Calculations with SevenNet-l3i5 in SevenNet 0.13.0 give the mean nearest-neighbour distance and surface energy of 10 films that contain sulfur. The table collects the results.

| crystal | crystal structure | film | mean nearest-neighbour distance (Å) | surface energy (J/m²) |
|---|---|---|---|---|
| CrCuS2(11-20) | R3m | 5.2 Å | 2.259 | 0.522 |
| FeSbS(010) | P2_1/c | 11.7 Å | 2.303 | 0.626 |
| Zr2CS(11-20) | P6_3/mmc | 8.5 Å | 2.339 | 1.701 |
| MnCdS2(100) | Pmn2_1 | 8.2 Å | 2.398 | 0.315 |
| Zn3Te2S(100) | I-4m2 | 4.2 Å | 2.438 | 0.177 |
| Mg2TeS(010) | Cm | 10.8 Å | 2.519 | 0.323 |
| Ge5Te3SeS(010) | Cm | 4.1 Å | 2.602 | 0.174 |
| Ba2S3(110) | I4_1md | 4.2 Å | 2.661 | 0.238 |
| TlS(100) | I4/mcm | 11.5 Å | 2.779 | 0.117 |
| Na4SeS(101) | P4/mmm | 11.5 Å | 2.879 | 0.191 |

Of all entries, Zr2CS(11-20) has the highest surface energy (1.701 J/m²). At the other end stands TlS(100), with 0.117 J/m². On the whole, the mean nearest-neighbour distance is smaller where the surface energy is higher. This is a tendency, not a law. Not every pair follows this. Zr2CS(11-20) has a surface energy of 1.701 J/m², and CrCuS2(11-20) one of 0.522 J/m². The mean nearest-neighbour distance of Zr2CS(11-20) is larger, however, at 2.339 Å compared with 2.259 Å.